Crystals that contain hafnium: minimum direct gaps

I calculated the minimum direct gaps for 12 crystals that contain hafnium with HSE06@PBE, using GPAW 26.7.0, and put the results in the table below. The structures themselves come from an earlier relaxation with PBE, not with the method used here. The mean atomic mass column comes straight from the formula, not from the calculations.

```
crystal	structure	minimum direct gap (eV)	mean atomic mass (u)
HfO2	Pca2_1	6.520	70
Ba2SrHf3O9	P-3m1	5.598	69
Hf3SnO8	Pmm2	4.274	65
HfSnO4	P4/mmm	2.252	60
MgHf2O5	Cmcm	6.441	58
Sr2HfSnO6	Fm-3m	5.484	57
CsRbHfF6	P3m1	9.215	57
HfGe2SnO6	P4/mmm	3.020	54
Hf2SiSnO8	P2	5.491	53
Zr3HfO8	Amm2	6.225	48
SrHfAl2O6	R32	5.506	42
HfSi2GeO8	R3m	5.676	36
```

The largest minimum direct gap here belongs to CsRbHfF6, at 9.215 eV. The smallest minimum direct gap belongs to HfSnO4, at 2.252 eV. I don't see any clear relation between the minimum direct gap and the mean atomic mass in this table. Ba2SrHf3O9 and Hf2SiSnO8 have nearly the same minimum direct gap (5.598 eV and 5.491 eV), but clearly different values of mean atomic mass: 69 u and 53 u.